### Point defects in crystals that contain chromium: calculated distance to the site's neighbours and gap between filled and empty levels

The following table summarizes calculated distance to the site's neighbours and gap between filled and empty levels for 8 point defects in crystals that contain chromium. The calculations employed r2SCAN+rVV10 as implemented in the unnamed plane-wave code.

| crystal | crystal structure | defect | mean distance to neighbours (Å) | gap between filled and empty levels (eV) |
|---|---|---|---|---|
| MgMnCr4Se8 | F-43m | Cd-doped, cell of 28 atoms | 2.74 | 0.0 |
| CrCuS2 | R3m | Mn-doped, cell of 28 atoms | 2.51 | 0.0 |
| CrIn2TeO8 | Cmmm | F-doped, cell of 24 atoms | 2.00 | 0.2 |
| CrF2 | P2_1/c | 12.5% O, −1.2% biaxial strain in the (100) plane | 1.90 | 0.6 |
| CrCl3 | R-3 | Mn-doped, cell of 32 atoms | 2.38 | 0.0 |
| CrMo3Se4S4 | P3m1 | Sb-doped, cell of 36 atoms | 2.58 | 0.0 |
| MgCrF6 | R-3 | In-doped, cell of 32 atoms | 2.06 | 0.0 |
| CrO3 | Ama2 | 4.17% N | 1.61 | 1.6 |

The gap between filled and empty levels generally runs counter to the distance to the site's neighbours, being smaller in crystals whose distance to the site's neighbours is larger. Of all entries, Cd-doped MgMnCr4Se8 shows the largest distance to the site's neighbours, 2.74 Å, whereas the distance to the site's neighbours of CrO3 with 4.17% N, 1.61 Å, is the smallest.